**Calculated volume per atom and band gap of crystals of space group Pmn2_1 that contain sulfur**

The table below lists the volume per atom and band gap of 15 crystals of space group Pmn2_1 that contain sulfur, and every value in it was calculated with PBEsol in VASP.

```
crystal,volume per atom (Å³),band gap (eV)
ZnCu2SiS4,17.577,1.381
GaCuS2,15.629,0.000
Cd2TeS,29.109,0.321
Ag3AsS4,21.742,0.267
MoSnS5,27.010,0.000
OsSnS,17.885,0.491
Mg2TeS,27.272,1.721
Li2ZnSiS4,18.994,2.854
TiMoS5,22.925,0.000
CrCS,10.742,0.000
MgCu2SiS4,18.307,1.758
Cu2HgSiS4,18.817,0.524
CdHgS2,25.165,0.210
CdAg2GeS4,22.257,0.543
MnCu2SiS4,17.822,0.514
```

Knowing the band gap of a crystal in this table does not tell us much about its volume per atom, since the two show no clear relation here.